Crystals that contain magnesium, with calculated band gap and effective electron mass

This table gives the band gap and effective electron mass of 6 crystals that contain magnesium. The values come from LDA calculations run in VASP. Before these calculations, all structures were relaxed with PBE. The column with the mean atomic mass comes from the formula alone.

```
crystal     structure  band gap (eV)  mean atomic mass (u)  electron mass (mₑ)
MgWO4        I4_1/amd           4.40                 45.36               1.742
MgHfAl2O6         R32           3.57                 35.28               0.478
Li2MgSi2O6        R-3           3.39                 17.30               0.436
MgAlInO4          R3m           2.38                 32.87               0.297
MgHfO3         P4/mbm           1.93                 50.16               0.317
Mg4CBr4        I4/mmm           0.81                 47.65               0.118
```

The effective electron mass ranges from 0.118 mₑ for Mg4CBr4 to 1.742 mₑ for MgWO4. The effective electron mass mostly rises with the band gap. Crystals with a larger band gap usually show a larger effective electron mass. MgAlInO4 and MgHfO3 form an exception. The band gap of MgAlInO4 is 2.38 eV, against 1.93 eV for MgHfO3. The effective electron mass of MgAlInO4 is 0.297 mₑ, which is smaller than the 0.317 mₑ of MgHfO3.